### Crystals that contain sulfur: Debye temperature, formation energy, elastic constant C44 and elastic constant C13

Here we have 10 crystals that contain sulfur, and for each one the Debye temperature, formation energy, elastic constant C44 and elastic constant C13 were calculated with PET-OMat-S, using UPET 0.3.1.

| crystal | structure | elastic Debye temperature (K) | formation energy (eV/atom) | C44 (GPa) | C13 (GPa) |
|---|---|---|---|---|---|
| NaSmS2 | P4/mmm | 325.8 | -1.717 | 22 | 21.9 |
| Al4CdAs4S | R3m | 345.6 | -0.525 | 30 | 33.3 |
| Zn2Be2SeS3 | P3m1 | 406.7 | -0.829 | 33 | 40.6 |
| Hg3SeS2 | P31m | 158.1 | -0.143 | 13 | 31.1 |
| TaS4 | P4/mcc | 378.3 | -0.548 | 42 | 11.1 |
| Zn3Hg3TeSe3S2 | P31m | 195.7 | -0.395 | 17 | 29.1 |
| ZnPbS2 | P4/mmm | 252.5 | -0.322 | 21 | 22.6 |
| SnPb2S3 | P-3m1 | 223.7 | -0.508 | 42 | 43.5 |
| MgHgS2 | P4/mmm | 281.6 | -0.645 | 32 | 48.7 |
| CdPb3Se2S2 | R-3m | 168.9 | -0.531 | 23 | 41.0 |

Hg3SeS2 comes out with the highest formation energy in the table, -0.143 eV/atom, while NaSmS2 has the lowest, -1.717 eV/atom. Looking across the table, a higher Debye temperature tends to come with a lower formation energy. The tendency does not hold for every pair. ZnPbS2 has the higher Debye temperature (252.5 K against 168.9 K for CdPb3Se2S2), yet its formation energy of -0.322 eV/atom is higher than that of CdPb3Se2S2, at -0.531 eV/atom.